# Volume per atom, density and maximum atomic spin moment computed for crystals that contain platinum

The table lists the volume per atom, density and maximum atomic spin moment of 7 crystals that contain platinum, calculated with PBE+D3(BJ) in VASP.

| crystal | structure | volume per atom (Å³) | density (g/cm³) | max. spin moment of an atom (μB) |
|---|---|---|---|---|
| VPt2Te2Se4 | P-3m1 | 21.609 | 8.6 | 1.651 |
| VPtSe2S2 | Pm | 18.705 | 6.9 | 1.054 |
| V2Pt3Se9S | P3m1 | 19.817 | 8.0 | 1.454 |
| VPtSe2S2 | C2/m | 18.789 | 6.9 | 1.242 |
| VPt3Se8 | P-3m1 | 20.007 | 8.8 | 1.636 |
| VPt2Se6 | P-3m1 | 20.033 | 8.4 | 1.496 |
| VPt3Se8 | P2/m | 20.045 | 8.8 | 1.504 |

Of all entries, VPt2Te2Se4 has the largest volume per atom (21.609 Å³) and VPtSe2S2 (Pm) the smallest volume per atom (18.705 Å³). Crystals with a larger maximum atomic spin moment mostly have a larger volume per atom as well.

The tendency does not hold for VPt3Se8 (P-3m1) and VPt2Se6. Although VPt3Se8 (P-3m1) has a larger maximum atomic spin moment (1.636 μB against 1.496 μB), its volume per atom of 20.007 Å³ is smaller than the 20.033 Å³ of VPt2Se6. Averaged over the 3 crystals that contain sulfur, the volume per atom is 19.104 Å³. For the rest it is 20.424 Å³.